The table lists the formation energies of 13 crystals that contain tin, calculated with RPA@r2SCAN in VASP. The calculations used structures that had previously been relaxed with r2SCAN. The mean atomic mass in the table is not a result of the calculations. It follows directly from the chemical formula.

| crystal | structure | mean atomic mass (u) | formation energy (eV/atom) |
|---|---|---|---|
| GeSnO4 | I4_1md | 42.56 | −1.8589 |
| ScAuSn | half-Heusler | 120.21 | −0.7888 |
| Sn2PbTe3 | P-3m1 | 137.90 | −0.3261 |
| SnO2 | rutile | 50.24 | −1.9339 |
| SnF3 | Fm-3m | 43.93 | −2.4628 |
| MgTiZnSnO6 | R3 | 35.23 | −2.4829 |
| NiSnSb | half-Heusler | 99.72 | −0.0966 |
| AuSn | CsCl type | 157.84 | 0.0131 |
| ScPd2Sn | Heusler | 94.13 | −0.9403 |
| AgSnBO4 | I-4 | 43.06 | −1.6152 |
| MgZnSn | half-Heusler | 69.46 | −0.1197 |
| Ag3Sn | Pmmn | 110.58 | −0.0147 |
| SiSnP2 | I-42d | 52.19 | 0.0625 |

SiSnP2 shows the highest formation energy, 0.0625 eV/atom. At the other end, MgTiZnSnO6 has the lowest formation energy, −2.4829 eV/atom. In most cases, the crystals with the higher mean atomic mass also have the higher formation energy.

A departure from this pattern appears for ScAuSn and SiSnP2. The mean atomic mass is higher for ScAuSn (120.21 u) than for SiSnP2 (52.19 u), yet the formation energy is lower for ScAuSn (−0.7888 eV/atom) than for SiSnP2 (0.0625 eV/atom). The 4 crystals that contain oxygen have a mean formation energy of −1.9727 eV/atom, compared with −0.5193 eV/atom for the others.